### Point defects in crystals that contain gallium: distance to the site's neighbours and change in volume per atom

We calculated the distance to the site's neighbours and change in volume per atom of 14 point defects in crystals that contain gallium. The method was PBE. The calculations ran in VASP.

| crystal | crystal structure | defect | mean distance to neighbours (Å) | change in volume (%) |
|---|---|---|---|---|
| GaAgSe2 | I-42d | 12.5% Cd | 2.715 | 1.8 |
| Al3Ga3As5P | P3m1 | 20% Sn | 2.703 | 4.0 |
| Ga4SbAsP2 | P3m1 | Se-doped, cell of 32 atoms | 2.606 | −0.5 |
| GaInP2 | R3m | S-doped, cell of 28 atoms | 2.587 | 1.2 |
| Ga2SbAs | P3m1 | Zn-doped, cell of 36 atoms | 2.561 | −0.5 |
| GaBP2 | R3m | Sn-doped, +1.6% biaxial strain in the (0001) plane, cell of 28 atoms | 2.417 | 1.5 |
| Ga5InP6 | P3m1 | 20% Zn | 2.396 | −0.4 |
| Al2GaN3 | P3m1 | S-doped, cell of 48 atoms | 2.269 | 3.0 |
| CaGaN | P4/nmm | Hf-doped, cell of 24 atoms | 2.246 | −3.5 |
| Ga3InN4 | P3m1 | 6.25% O | 2.130 | 1.1 |
| GaInN2 | R3m | 25% O | 2.090 | 4.3 |
| AlGa5N6 | P3m1 | C-doped, cell of 36 atoms | 1.973 | 0.6 |
| GaAlN2 | P-4m2 | 25% Ge | 1.952 | 1.1 |
| Al2Ga3InN6 | Cm | 16.7% Ge | 1.943 | 1.2 |

The distance to the site's neighbours does not tell us much about the change in volume per atom here. The largest change in volume per atom in the table belongs to GaInN2 with 25% O, at 4.3 %. The smallest belongs to Hf-doped CaGaN, at −3.5 %.